Here we look at 6 crystals of space group P6_3/mmc that contain nitrogen. Their lattice parameter a and c/a ratio were calculated with PBEsol, using the unnamed plane-wave code, and are collected in the table. The mean atomic mass is not a result of the calculations. It follows directly from the chemical formula.

```
crystal  a (Å)    c/a  mean atomic mass (u)
Zr2InN    3.26  4.537                    78
Ti2InN    3.05  4.547                    56
Ti2AlN    2.96  4.566                    34
NbN       2.96  3.764                    53
Be3N2     2.84  3.422                    11
BN        2.50  2.564                    12
```

Of the crystals in the table, Zr2InN has the largest lattice parameter a, 3.26 Å, and BN the smallest, 2.50 Å. On the whole, a larger lattice parameter a goes with a higher mean atomic mass in this table. Check Be3N2 and BN for yourself. Be3N2 has the larger lattice parameter a (2.84 Å, against 2.50 Å for BN), yet its mean atomic mass (11 u) is lower than that of BN (12 u).